Calculations with PBEsol in the unnamed code provide the density of states near the Fermi level, substitution energy, distance to the site's neighbours and change in volume per atom of 11 nitrogen-doped crystals that contain sulfur, which are given in the table below.

\begin{tabular}{lrrrrrr}
\hline
crystal & crystal structure & defect & DOS within 0.4 eV of the Fermi level (states/eV per atom) & substitution energy (eV) & mean distance to neighbours (Å) & change in volume (\%) \\
\hline
CuAsS & Pnma & N-doped, cell of 24 atoms & 0.19 & 1.728 & 1.92 & -3.7 \\
Cu2GeS3 & Imm2 & N-doped, cell of 30 atoms & 0.22 & 1.725 & 1.90 & -3.1 \\
Cu3AsS4 & I-42m & N-doped, cell of 32 atoms & 0.34 & 1.734 & 1.92 & -3.1 \\
In2FeS4 & spinel & N-doped, cell of 28 atoms & 0.37 & 2.069 & 1.93 & -2.9 \\
Cd3SeS2 & P-3m1 & N-doped, cell of 24 atoms & 0.34 & 3.584 & 2.39 & -2.5 \\
Nb3S4 & P6\_3/m & N-doped, cell of 28 atoms & 0.41 & 1.084 & 2.34 & -2.4 \\
V5S4 & I4/m & N-doped, cell of 27 atoms & 0.62 & 1.029 & 2.14 & -2.0 \\
PaSO & half-Heusler & N-doped, cell of 24 atoms & 1.45 & -3.272 & 2.22 & -1.9 \\
TiNbS4 & Cmmm & N-doped, cell of 24 atoms & 0.39 & 0.907 & 1.99 & -1.7 \\
NbS & NiAs type & N-doped, cell of 36 atoms & 0.61 & 1.004 & 2.32 & -1.4 \\
Y2CS & R-3m & N-doped, cell of 28 atoms & 0.11 & -2.973 & 2.50 & -1.0 \\
\hline
\end{tabular}

The change in volume per atom and the substitution energy tend to move in opposite directions: where the change in volume per atom is larger, the substitution energy is usually lower. An exception is N-doped Cd3SeS2. Its change in volume per atom of -2.5 % exceeds the -3.7 % of N-doped CuAsS, but its substitution energy, 3.584 eV, is higher than that of N-doped CuAsS, 1.728 eV.

Comparing N-doped NbS with N-doped PaSO yields one more exception: the change in volume per atom is larger for N-doped NbS (-1.4 %) than for N-doped PaSO (-1.9 %), but the substitution energy of N-doped NbS (1.004 eV) is higher than that of N-doped PaSO (-3.272 eV). A mean change in volume per atom of -3.3 % is found for the 3 crystals that contain copper, compared with -2.0 % for the rest. Of the crystals listed, N-doped Y2CS has the largest change in volume per atom, -1.0 %, and N-doped CuAsS the smallest, -3.7 %. Here the defects are neutral, and the energies are for atoms exchanged with the pure elements.